Calculations with GFN1-xTB, carried out in tblite 0.8.0, yielded the density of states near the Fermi level and volume per atom of the 15 crystals that contain tantalum shown in the table. Unlike the other columns, the mean atomic mass is derived directly from the formula rather than calculated.

\begin{tabular}{lrrrr}
\hline
crystal & structure & DOS within 0.2 eV of the Fermi level (states/eV per atom) & mean atomic mass (u) & volume per atom (Å³) \\
\hline
TaSi3C4 & Cm & 0.542 & 39 & 11.268 \\
TaSi4C5 & Imm2 & 0.413 & 35 & 11.787 \\
TaSi4C5 & Cm & 0.366 & 35 & 11.801 \\
TaSi3Ge2C2 & Cm & 0.224 & 54 & 14.107 \\
TaSi4Ge2C3 & P3m1 & 0.402 & 47 & 14.538 \\
TaSi3Ge3C & Pmm2 & 0.584 & 62 & 15.531 \\
TaSi4Ge3C2 & R3m & 0.404 & 54 & 15.660 \\
TaSi3Ge3C & Cm & 0.748 & 62 & 18.999 \\
TaSi3Ge3C & P3m1 & 0.414 & 62 & 19.192 \\
TaSi4Ge4C & Imm2 & 0.564 & 60 & 19.818 \\
TaSi3Ge4 & P-4m2 & 0.881 & 69 & 22.524 \\
TaSi3Ge4 & Amm2 & 0.813 & 69 & 22.731 \\
TaSi4Ge5 & I-4m2 & 0.699 & 66 & 22.738 \\
TaSi4Ge5 & Cm & 0.826 & 66 & 22.851 \\
TaSi3Ge4 & P-43m & 0.720 & 69 & 22.911 \\
\hline
\end{tabular}

In most cases, the density of states near the Fermi level is higher where the mean atomic mass is higher. One departure is seen for TaSi3Ge2C2, whose mean atomic mass of 54 u is higher than the 35 u of TaSi4C5 (Imm2), while its density of states near the Fermi level of 0.224 states/eV per atom is lower than the 0.413 states/eV per atom of TaSi4C5 (Imm2). A further exception is formed by TaSi4Ge3C2 and TaSi3C4: TaSi4Ge3C2 has the higher mean atomic mass of the two (54 u against 39 u), yet its density of states near the Fermi level is lower than that of TaSi3C4 (0.404 states/eV per atom against 0.542 states/eV per atom). Averaged over the 10 crystals that contain carbon, the density of states near the Fermi level is 0.466 states/eV per atom, compared with 0.788 states/eV per atom for the rest of the table. Values of density of states near the Fermi level extend from 0.224 states/eV per atom, calculated for TaSi3Ge2C2, up to 0.881 states/eV per atom, calculated for TaSi3Ge4 (P-4m2).